The mean nearest-neighbour distance, shear modulus and bulk modulus listed here for 8 crystals that contain titanium are calculated values. We obtained them with r2SCAN in the unnamed code.

| crystal | mean nearest-neighbour distance (Å) | shear modulus (GPa) | bulk modulus (GPa) |
|---|---|---|---|
| TiTaSi4 (F222) | 2.5324 | 133.06 | 170.0 |
| TiTaSi4 (P2/c) | 2.5331 | 131.51 | 170.0 |
| TiSi2 (Fddd) | 2.5289 | 122.61 | 149.3 |
| BaTiO3 (cubic perovskite) | 2.1625 | 118.93 | 180.9 |
| Ba2TiSnO6 (Fm-3m) | 2.1707 | 107.96 | 169.2 |
| SrTiO3 (R3m) | 2.0652 | 75.37 | 153.4 |
| BaTiS3 (cubic perovskite) | 2.6095 | 42.72 | 80.2 |
| BaTiSe3 (cubic perovskite) | 2.7363 | 29.78 | 66.0 |

TiTaSi4 (F222) has the highest shear modulus in the table, at 133.06 GPa. The lowest shear modulus belongs to BaTiSe3, at 29.78 GPa. As a rule, the bulk modulus is higher where the shear modulus is higher. This is a tendency, not a strict law.

Compare TiSi2 with Ba2TiSnO6. Although TiSi2 has the higher shear modulus (122.61 GPa, against 107.96 GPa), its bulk modulus of 149.3 GPa is lower than the 169.2 GPa of Ba2TiSnO6. If you separate the 3 crystals that contain silicon from the others, their mean shear modulus is 129.06 GPa, against 74.95 GPa for the remainder.